### Crystals of two elements: shear modulus and Drude plasma energy

Listed below are 9 crystals of two elements with their shear modulus and Drude plasma energy. The values were calculated in VASP 6.6.1 at the PBE level.

```
crystal     structure  shear modulus (GPa)  Drude plasma energy (eV)
In2Pt    antifluorite                27.60                       7.5
TaNb           P4/nmm                52.01                       8.1
YTl3       Cu3Au type                15.76                       6.2
SrTl        CsCl type                15.45                       5.4
Ag3Pt      Cu3Au type                34.53                       6.8
LaTl3      Cu3Au type                19.66                       5.4
NbAs        NiAs type                91.86                       2.4
BeCo        CsCl type               119.49                       7.0
TaIr3      Cu3Au type               207.89                       5.2
```

The highest shear modulus in the table, 207.89 GPa, was found for TaIr3. The lowest, 15.45 GPa, was found for SrTl. In this set of crystals, the shear modulus gave no clear indication of the Drude plasma energy. Of the crystals in the table, 3 contain thallium. Their shear modulus averaged 16.96 GPa, whereas the others averaged 88.90 GPa.